### Maximum shift of a host atom and outward shift of the neighbours of point defects in crystals that contain bismuth

For 16 point defects in crystals that contain bismuth, the table reports the maximum shift of a host atom and outward shift of the neighbours, computed at the PBE level in VASP 6.6.1.

```
crystal        crystal structure                                                             defect  max. shift of a host atom (Å)  mean outward shift of neighbours (Å)
Zr4Co4BiSb3                P-43m                                Zr-on-Co antisite, cell of 24 atoms                          0.189                                  0.14
BiSb3Te6                      Cm                         Te vacancy (site 2 of 6), cell of 29 atoms                          0.467                                 -0.14
Au2Bi                cubic Laves                                       Bi vacancy, cell of 23 atoms                          0.118                                 -0.05
AlInBiSb                     R3m                                In-on-Sb antisite, cell of 28 atoms                          0.121                                 -0.01
Sr4Bi3                     I-43d                                       Bi vacancy, cell of 27 atoms                          0.300                                  0.22
KMgBi                     P4/nmm                                       Bi vacancy, cell of 23 atoms                          0.095                                 -0.08
MgSnBi2                      R3m                                Mg-on-Sn antisite, cell of 28 atoms                          0.380                                 -0.03
SnBiSbTe4                      –                         Bi-on-Sn antisite, sheet, cell of 28 atoms                          0.116                                  0.01
LaPtBi              half-Heusler                                Pt-on-Bi antisite, cell of 24 atoms                          0.136                                  0.14
Pt3Bi2S2                   I2_13                                        S vacancy, cell of 27 atoms                          0.348                                 -0.12
YPtBi               half-Heusler                                 Pt-on-Y antisite, cell of 24 atoms                          0.072                                 -0.07
Bi2Sb2Te2SeS3                  –            S-on-Sb antisite (3-fold site), sheet, cell of 20 atoms                          0.853                                  0.13
LaLuPt2Bi2                   R3m  La-on-Pt antisite (next to 4 Bi, 1 La and 3 Lu), cell of 24 atoms                          0.270                                  0.17
V3Bi3N8                       Pm                         Bi vacancy (site 3 of 3), cell of 27 atoms                          0.296                                  0.16
BiSb3Te4Se2                    –           Sb-on-Se antisite (site 2 of 2), sheet, cell of 20 atoms                          0.134                                 -0.02
LuScBiSb                     R3m                                       Lu vacancy, cell of 27 atoms                          0.105                                 -0.06
```

The maximum shift of a host atom ranges from 0.072 Å for the Pt-on-Y antisite in YPtBi to 0.853 Å for the S-on-Sb antisite in Bi2Sb2Te2SeS3. The outward shift of the neighbours does not follow the maximum shift of a host atom in any evident way within this set.